## Films with (11-20) faces: ionisation energy and minimum direct gap

Calculations with r2SCAN in VASP gave the ionisation energy and minimum direct gap of the 9 films with (11-20) faces listed here.

| crystal | crystal structure | film | ionisation energy (eV) | minimum direct gap (eV) |
|---|---|---|---|---|
| ZnS(11-20) | R3m | 5.7 Å | 6.38 | 3.16 |
| MgZnTe2(11-20) | R3m | 4.4 Å | 5.94 | 3.15 |
| Al2AsP(11-20) | R3m | 3.9 Å | 6.14 | 2.58 |
| Ga2In3As3P2(11-20) | R3m | 4.1 Å | 5.52 | 2.15 |
| Ga2In3As5(11-20) | R3m | 4.2 Å | 5.41 | 2.06 |
| CaGaGeH(11-20) | P3m1 | 4.2 Å | 4.14 | 1.29 |
| Al4Sb3As(11-20) | R3m | 10.7 Å | 5.17 | 1.23 |
| Cs2PtC2(11-20) | P-3m1 | 11.5 Å | 1.81 | 1.22 |
| InCdSbS(11-20) | R3m | 11.0 Å | 5.14 | 1.17 |

Crystals with a larger minimum direct gap mostly had a higher ionisation energy as well. One exception was MgZnTe2(11-20): its minimum direct gap was larger than that of Al2AsP(11-20) (3.15 eV against 2.58 eV), yet its ionisation energy was lower (5.94 eV against 6.14 eV). At 6.38 eV, ZnS(11-20) showed the highest ionisation energy of the table. Cs2PtC2(11-20) showed the lowest ionisation energy, at 1.81 eV. Al4Sb3As(11-20) and Cs2PtC2(11-20) had nearly the same minimum direct gap (1.23 eV and 1.22 eV), but their ionisation energy differed clearly (5.17 eV against 1.81 eV).